The table lists 14 crystals of two elements. For each, it gives the Poisson's ratio, elastic constant C44 and elastic constant C12. The values were calculated with TPSS in VASP.

```
crystal             Poisson's ratio  C44 (GPa)  C12 (GPa)
SnTe (rock salt)             0.2308       15.4       1.91
KI (rock salt)               0.2635        3.6       3.44
NaBr (rock salt)             0.2420        9.4       8.21
NaCl (rock salt)             0.2340       11.8       9.73
BaI2 (fluorite)              0.3259        5.1      10.42
SnSe (rock salt)             0.2658       16.4      10.76
BaCl2 (fluorite)             0.3152       10.2      18.42
InAs (zinc blende)           0.2874       33.3      39.55
GaAs (zinc blende)           0.2310       52.8      44.11
InP (zinc blende)            0.2813       41.2      46.80
CdSe (zinc blende)           0.3811       21.5      51.52
AlAs (zinc blende)           0.2573       53.1      52.15
GaP (zinc blende)            0.2280       67.6      55.05
AlN (zinc blende)            0.2486      183.0     157.06
```

The elastic constant C12 was highest for AlN (157.06 GPa) and lowest for SnTe (1.91 GPa). We saw a tendency in the table. Where the elastic constant C12 was higher, the elastic constant C44 was mostly higher too. An exception appeared with BaI2. Its elastic constant C12 of 10.42 GPa exceeded the 1.91 GPa of SnTe. Its elastic constant C44 of 5.1 GPa was nonetheless lower than that of SnTe, which was 15.4 GPa. Down one group of the periodic table, the elastic constant C12 went down step by step: AlAs 52.15 GPa, GaAs 44.11 GPa, InAs 39.55 GPa.